## Point defects in crystals that contain lithium and their calculated maximum gap near the Fermi level and maximum atomic spin moment

The following table gives the calculated maximum gap near the Fermi level and maximum atomic spin moment for each of 7 point defects in crystals that contain lithium. All values were obtained with LDA in VASP. Before these calculations, the structures were relaxed with a different method, r2SCAN.

```
crystal    crystal structure                                      defect  max. gap near the Fermi level (eV)  max. spin moment of an atom (μB)
LiRuBi2O6                 R3  Bi vacancy (site 1 of 2), cell of 29 atoms                               0.350                              0.00
Li2TaNbO6                 R3                  Zr-doped, cell of 40 atoms                               3.460                              0.09
LiTaO3                   R3c                  Pb-doped, cell of 40 atoms                               2.721                              0.11
LiGaTe2                I-42d                  Ge-doped, cell of 40 atoms                               0.793                              0.12
Li3BiO4                 P2/c  Li vacancy (site 2 of 3), cell of 31 atoms                               1.614                              0.15
LiGe2N3               Cmc2_1                  Sb-doped, cell of 36 atoms                               1.915                              0.19
LiO                 P6_3/mmc                                    2.78% As                               0.962                              0.29
```

No consistent connection between the maximum atomic spin moment and the maximum gap near the Fermi level can be discerned in these data. Of the crystals in the table, Zr-doped Li2TaNbO6 has the largest maximum gap near the Fermi level, at 3.460 eV, and the Bi vacancy in LiRuBi2O6 the smallest, at 0.350 eV.